Computed density of states at the Fermi level and volume per atom for a set of crystals that contain tellurium

We calculate the density of states at the Fermi level and volume per atom of 9 crystals that contain tellurium with PBE+D3(BJ), using GPAW, and collect the results in the table below. The formula alone fixes the mean atomic mass, so this column does not come from the calculations.

```
crystal    structure  DOS at the Fermi level (states/eV per atom)  mean atomic mass (u)  volume per atom (Å³)
TaTeS          P-6m2                                          1.4                113.54                 21.44
NbTeS          P-6m2                                          1.4                 84.19                 21.36
TaMoTeSe3       P3m1                                          0.8                106.90                 21.53
ReTeS          P-6m2                                          0.8                115.29                 19.94
IrTe2      CdI2 type                                          0.6                149.14                 23.48
Ga2Te2S          R3m                                          0.4                 85.34                 23.65
GaTe       rock salt                                          0.4                 98.66                 24.47
GaInTeSe2        R3m                                          0.3                 94.02                 24.46
ScSbTe2S         R3m                                          0.0                 90.80                 26.33
```

- As the volume per atom rises, the density of states at the Fermi level tends to fall.
- TaTeS does not fit this tendency: its volume per atom is larger than that of ReTeS (21.44 Å³ against 19.94 Å³), yet its density of states at the Fermi level is higher, 1.4 states/eV per atom against 0.8 states/eV per atom.
- TaTeS and TaMoTeSe3 have nearly the same volume per atom (21.44 Å³ and 21.53 Å³) but clearly different densities of states at the Fermi level: 1.4 states/eV per atom and 0.8 states/eV per atom.
- If you average the density of states at the Fermi level over the 3 crystals that contain gallium, you get 0.4 states/eV per atom. For the remaining crystals you get 0.8 states/eV per atom.